## Table of degree of spin polarisation near the Fermi level, maximum atomic spin moment and density of states near the Fermi level for crystals that contain iron

With PW91 in FLEUR, the degree of spin polarisation near the Fermi level, maximum atomic spin moment and density of states near the Fermi level were calculated for 8 crystals that contain iron, and the table collects the results. The crystal structures had been relaxed beforehand with PBEsol.

```
crystal     structure  degree of spin polarisation (%)  max. spin moment of an atom (μB)  DOS within 0.2 eV of the Fermi level (states/eV per atom)
FeCo2Ni4         R-3m                               67                             2.424                                                       1.08
Fe3Co4Ni         Amm2                               51                             2.490                                                       1.00
Fe2CoRh          Cmmm                               62                             2.930                                                       0.93
Fe2Co3Pt3        P4mm                               35                             2.913                                                       0.82
MnFeNi5Pd      P4/mmm                               37                             3.238                                                       0.73
Fe3Co4Pt         Cmmm                               45                             2.773                                                       0.63
Fe2CoNi4Pt       Pmmm                               45                             2.847                                                       0.62
FeNi3B4            Cm                               22                             0.489                                                       0.37
```

Of the crystals listed, FeCo2Ni4 has the highest degree of spin polarisation near the Fermi level, at 67 %, and FeNi3B4 the lowest degree of spin polarisation near the Fermi level, at 22 %. Crystals with a higher degree of spin polarisation near the Fermi level tend to have a higher density of states near the Fermi level as well. An exception is Fe2CoNi4Pt: its degree of spin polarisation near the Fermi level is higher than that of Fe2Co3Pt3 (45 % against 35 %), yet its density of states near the Fermi level is lower (0.62 states/eV per atom against 0.82 states/eV per atom).